### Results for crystals of space group I4/mmm: band gaps

We calculated the band gaps of 10 crystals of space group I4/mmm with PBE+D3(BJ), running Quantum ESPRESSO 7.5, and the values are set out in the table below. Relaxation of the crystal structures had been carried out earlier, with PBEsol. The column with the mean atomic mass did not come from the calculations but from the formulas.

| crystal | mean atomic mass (u) | band gap (eV) |
|---|---|---|
| In2AgSn2 | 115 | 0.00 |
| Ag3Cl2F | 69 | 0.63 |
| RbCuO | 55 | 1.21 |
| Rb2SnBr2Cl4 | 66 | 1.92 |
| Sb2TeS2 | 87 | 0.00 |
| Li3Cl2F | 18 | 6.23 |
| BaZn2As2 | 84 | 0.00 |
| KCuO | 40 | 1.32 |
| NaCuO | 34 | 1.34 |
| Cs2GePbI2Br4 | 112 | 0.79 |

The series NaCuO 1.34 eV, KCuO 1.32 eV, RbCuO 1.21 eV showed a steady fall of the band gap as one element was replaced by the next one down its group. Where the band gap was larger, the mean atomic mass was mostly lower. This did not hold for Rb2SnBr2Cl4 and KCuO. The band gap of Rb2SnBr2Cl4 was larger (1.92 eV against 1.32 eV), while its mean atomic mass was higher (66 u against 40 u). For the 3 crystals that contain chlorine, the mean band gap was 2.93 eV. For the rest of the table it was 0.67 eV.